We start from a table of 10 films that contain oxygen. The columns give the surface energy and mean nearest-neighbour distance, which were obtained from PET-OMat-S+D3(BJ) calculations run in UPET.

```
crystal,crystal structure,film,surface energy (J/m²),mean nearest-neighbour distance (Å)
HfVO4(001),P2_1,14.9 Å,2.7,1.99
SiGeO4(100),P2_1,4.3 Å,0.6,1.66
HfSiO4(110),I4_1/amd,7.0 Å,1.6,1.73
SiO2(110),rutile,5.9 Å,1.3,1.70
AlGaO3(11-20),R-3,4.9 Å,1.9,1.84
Lu2O3(0001),P-3m1,11.5 Å,1.1,2.21
MgSb2O6(100),P4_2/mnm,4.7 Å,1.5,1.95
LiTaO3(010),Cmcm,11.3 Å,2.9,1.89
SnO2(001),rutile,8.0 Å,2.1,2.02
ZnHgO2(11-20),P3m1,10.0 Å,0.6,1.99
```

The surface energy and the mean nearest-neighbour distance do not seem to follow each other here in any clear way. Of all the crystals listed, Lu2O3(0001) has the largest mean nearest-neighbour distance, 2.21 Å, while SiGeO4(100) has the smallest, 1.66 Å.